# The lattice parameter a and density of crystals of space group Im-3m that contain arsenic

For 10 crystals of space group Im-3m that contain arsenic we compute the lattice parameter a and density with PBE, using VASP 6.6.1, and collect the results in the table below. The calculations do not produce the mean atomic mass. We obtain it from the formula.

| crystal | a (Å) | density (g/cm³) | mean atomic mass (u) |
|---|---|---|---|
| Si3As | 5.1502 | 3.9 | 39.8 |
| AsSe4 | 6.2684 | 5.3 | 78.2 |
| B3As4 | 5.8168 | 5.6 | 47.4 |
| Sn4As | 6.7643 | 5.9 | 110.0 |
| As4S | 6.0008 | 5.1 | 66.3 |
| YAs4 | 6.4183 | 4.9 | 77.7 |
| HfAs3 | 5.5441 | 7.9 | 100.8 |
| ZrB3As4 | 6.2057 | 5.9 | 52.9 |
| Al4As | 5.9988 | 2.8 | 36.6 |
| Si6As | 7.1112 | 2.2 | 34.8 |

- The density spans a range from 2.2 g/cm³ for Si6As to 7.9 g/cm³ for HfAs3.
- The mean atomic mass and the density largely move together: where the mean atomic mass is higher, the density is usually higher too.
- One exception concerns YAs4 and B3As4: YAs4 has the higher mean atomic mass, 77.7 u compared with 47.4 u, but its density, 4.9 g/cm³, is lower than the 5.6 g/cm³ of B3As4.
- The lower density of YAs4 compared with B3As4 comes from the space its atoms fill. With a volume per atom of 26.44 Å³ against 14.06 Å³, YAs4 falls below B3As4 in density despite its heavier atoms.